Crystals that contain platinum: maximum atomic spin moment and degree of spin polarisation near the Fermi level

We report here the maximum atomic spin moment and degree of spin polarisation near the Fermi level of 12 crystals that contain platinum, as calculated at the AM05 level in Quantum ESPRESSO 7.5. The crystal structures used in these calculations had previously been relaxed with PBEsol. Mean atomic masses were computed from the chemical formulae and do not depend on the calculations.

```
crystal	mean atomic mass (u)	max. spin moment of an atom (μB)	degree of spin polarisation (%)
NiPt (P4/mmm)	127	0.8	52
Co2PdPt3Si3 (Amm2)	99	1.1	73
CoPt (P4/mmm)	127	1.9	64
Co3PdPt3 (R3)	124	2.0	57
Fe3PtB2 (Fmm2)	64	2.0	22
FeCo2Pt (Pmmm)	92	2.6	43
FePt (P4/mmm)	125	2.9	38
Fe3Pt5 (Pm)	143	2.9	26
FeNiPt2 (P2/m)	126	3.0	60
Fe2Ni3Pt3 (P-4m2)	109	3.1	56
FePt3 (Cu3Au type)	160	3.2	38
Mn3Ni2PtSb3 (P3m1)	94	3.6	90
```

Of the crystals considered, Mn3Ni2PtSb3 has the highest degree of spin polarisation near the Fermi level, at 90 %, whereas Fe3PtB2, at 22 %, has the lowest. For the crystals in the table, the degree of spin polarisation near the Fermi level and the mean atomic mass appear to be unrelated. Of the crystals in the table, 7 contain iron. Their mean degree of spin polarisation near the Fermi level is 40 %, whereas the remaining crystals average 67 %.